**Longitudinal speed of sound and volume per atom of crystals of three elements**

The following table reports the longitudinal speed of sound and volume per atom of 10 crystals of three elements. All values were computed at the MACE-MPA-0 level with MACE.

```json
[
  {"crystal": "HfNbC2", "structure": "Imma", "longitudinal speed of sound (km/s)": 7.4, "volume per atom (Å³)": 11.943},
  {"crystal": "MgNi4S6", "structure": "R-3", "longitudinal speed of sound (km/s)": 5.5, "volume per atom (Å³)": 15.014},
  {"crystal": "TiCo6Mo", "structure": "P-6m2", "longitudinal speed of sound (km/s)": 6.0, "volume per atom (Å³)": 11.645},
  {"crystal": "Mg3Cd4O7", "structure": "R3m", "longitudinal speed of sound (km/s)": 4.9, "volume per atom (Å³)": 14.911},
  {"crystal": "TiNb3C4", "structure": "Pm-3m", "longitudinal speed of sound (km/s)": 9.0, "volume per atom (Å³)": 11.106},
  {"crystal": "GeSn3C2", "structure": "C222_1", "longitudinal speed of sound (km/s)": 4.7, "volume per atom (Å³)": 20.072},
  {"crystal": "ZrHf3O8", "structure": "P2/m", "longitudinal speed of sound (km/s)": 6.4, "volume per atom (Å³)": 12.886},
  {"crystal": "Ge3Sn2Te5", "structure": "C2/m", "longitudinal speed of sound (km/s)": 3.5, "volume per atom (Å³)": 29.210},
  {"crystal": "ThCdIr", "structure": "P-62m", "longitudinal speed of sound (km/s)": 3.4, "volume per atom (Å³)": 22.562},
  {"crystal": "NbCo4Mo", "structure": "C2/m", "longitudinal speed of sound (km/s)": 5.5, "volume per atom (Å³)": 12.760}
]
```

The data indicate an inverse tendency: where the volume per atom is larger, the longitudinal speed of sound is mostly lower. Not all crystals follow this pattern. The volume per atom is larger for HfNbC2 (11.943 Å³) than for TiCo6Mo (11.645 Å³), whereas the longitudinal speed of sound of HfNbC2 (7.4 km/s) is higher than that of TiCo6Mo (6.0 km/s). The 3 crystals that contain niobium have a mean volume per atom of 11.936 Å³, compared with 18.043 Å³ for the remainder. The volume per atom ranges from 11.106 Å³ for TiNb3C4 to 29.210 Å³ for Ge3Sn2Te5.